### Calculated mean nearest-neighbour distance, work function and density of states near the Fermi level of films with (001) faces that contain cobalt

This table covers 16 films with (001) faces that contain cobalt. For each crystal it gives the mean nearest-neighbour distance, work function and density of states near the Fermi level. The values come from calculations with PBE in the unnamed code.

```
crystal            crystal structure                     film  mean nearest-neighbour distance (Å)  work function (eV)  DOS within 0.2 eV of the Fermi level (states/eV per atom)
CoMo2S4(001)                    C2/m                   16.1 Å                               2.2822               5.026                                                      0.600
Co2PtSi6(001)                   Immm                   11.5 Å                               2.3134               4.858                                                      0.465
Co2Cu(001)                      P2/m                    6.2 Å                               2.4343               4.845                                                      0.976
CoNiSi2(001)                    P2_1                    4.5 Å                               2.2897               4.729                                                      0.566
Ga3CoPt2(001)                      –   8 Å, Co at the surface                               2.4591               4.668                                                      0.710
HfCo2Ni2As2(001)                   –   8 Å, Co at the surface                               2.4073               4.574                                                      1.035
AlCo(001)                      P2_13                   11.5 Å                               2.3844               4.509                                                      1.130
Al5CoCu(001)                       –  13 Å, Cu at the surface                               2.4885               4.469                                                      0.416
AlCoRu(001)                        –   8 Å, Ru at the surface                               2.4882               4.419                                                      1.172
Fe3Co2Sb10(001)                    –   8 Å, Co at the surface                               2.4972               4.357                                                      0.948
CoWP(001)                       Pnma                   13.5 Å                               2.2566               4.336                                                      0.676
Al6Co2Cu4Pt3(001)                  –  13 Å, Co at the surface                               2.4869               4.174                                                      0.641
Al5GaCo(001)                       –  13 Å, Ga at the surface                               2.6030               4.120                                                      0.450
Al6Co(001)                      C2/m                   12.7 Å                               2.5964               4.027                                                      0.444
TiAl5Co(001)                       –  13 Å, Ti at the surface                               2.5480               3.297                                                      0.607
Al2Co(001)                    I4/mmm                   12.4 Å                               2.5004               3.090                                                      0.782
```

There is no clear link between the mean nearest-neighbour distance and the density of states near the Fermi level in this set. The mean nearest-neighbour distance of Al5CoCu(001) is 2.4885 Å, close to the 2.4972 Å of Fe3Co2Sb10(001). Yet the density of states near the Fermi level of Al5CoCu(001) is 0.416 states/eV per atom, while that of Fe3Co2Sb10(001) is 0.948 states/eV per atom.